**Band gap and electron affinity of films that contain indium**

The table below lists the band gap and electron affinity of 10 films that contain indium, all calculated with r2SCAN+D3(BJ)-ATM in the unnamed code.

| crystal | crystal structure | film | band gap (eV) | electron affinity (eV) |
|---|---|---|---|---|
| GaInF6(11-20) | R-3 | 7.8 Å | 4.312 | 5.8 |
| In2O3(010) | Pbcn | 5.5 Å | 1.089 | 5.4 |
| InN(10-10) | wurtzite | 9.2 Å | 0.464 | 4.7 |
| Ga2InAs3(100) | Imm2 | 6.1 Å | 0.602 | 4.6 |
| In2AgAsSe2(100) | I-4m2 | 4.3 Å | 0.588 | 4.2 |
| AlGaIn4As6(010) | Cm | 18.9 Å | 0.944 | 4.1 |
| GaInSb2(100) | Pmn2_1 | 8.9 Å | 0.888 | 3.9 |
| Al3InBAs5(11-20) | R3m | 3.9 Å | 1.800 | 3.7 |
| In4AsP3(11-20) | P3m1 | 4.2 Å | 2.236 | 3.5 |
| YScInN3(010) | Imm2 | 9.5 Å | 1.639 | 2.3 |

In this table the electron affinity and the band gap show no clear relation to each other. The largest band gap in the table belongs to GaInF6(11-20) (4.312 eV), and the smallest to InN(10-10) (0.464 eV).